Volume per atom and minimum optical phonon frequency across crystals of two elements

Here we collect 8 crystals of two elements. For each, the volume per atom and minimum optical phonon frequency were calculated with revPBE, using SIESTA.

```json
[
  {"crystal": "K3Bi", "structure": "P6_3/mmc", "volume per atom (Å³)": 48.262, "min. optical phonon at Γ (cm⁻¹)": 27.64},
  {"crystal": "BaAl4", "structure": "I4/mmm", "volume per atom (Å³)": 23.992, "min. optical phonon at Γ (cm⁻¹)": 75.54},
  {"crystal": "HfAu2", "structure": "I4/mmm", "volume per atom (Å³)": 18.962, "min. optical phonon at Γ (cm⁻¹)": 100.69},
  {"crystal": "LaAl4", "structure": "I4/mmm", "volume per atom (Å³)": 21.542, "min. optical phonon at Γ (cm⁻¹)": 111.00},
  {"crystal": "HfCr2", "structure": "cubic Laves", "volume per atom (Å³)": 15.130, "min. optical phonon at Γ (cm⁻¹)": 159.81},
  {"crystal": "ScN", "structure": "P6_3/mmc", "volume per atom (Å³)": 13.790, "min. optical phonon at Γ (cm⁻¹)": 206.82},
  {"crystal": "FeSi", "structure": "P2_13", "volume per atom (Å³)": 11.194, "min. optical phonon at Γ (cm⁻¹)": 230.14},
  {"crystal": "AlN", "structure": "wurtzite", "volume per atom (Å³)": 10.737, "min. optical phonon at Γ (cm⁻¹)": 235.14}
]
```

K3Bi has the largest volume per atom of the table, 48.262 Å³. At the other end is AlN, with 10.737 Å³. There is a general tendency for the minimum optical phonon frequency to be lower in crystals whose volume per atom is larger. Not every pair follows this. Although LaAl4 has a larger volume per atom than HfAu2 (21.542 Å³ against 18.962 Å³), its minimum optical phonon frequency is higher (111.00 cm⁻¹ against 100.69 cm⁻¹).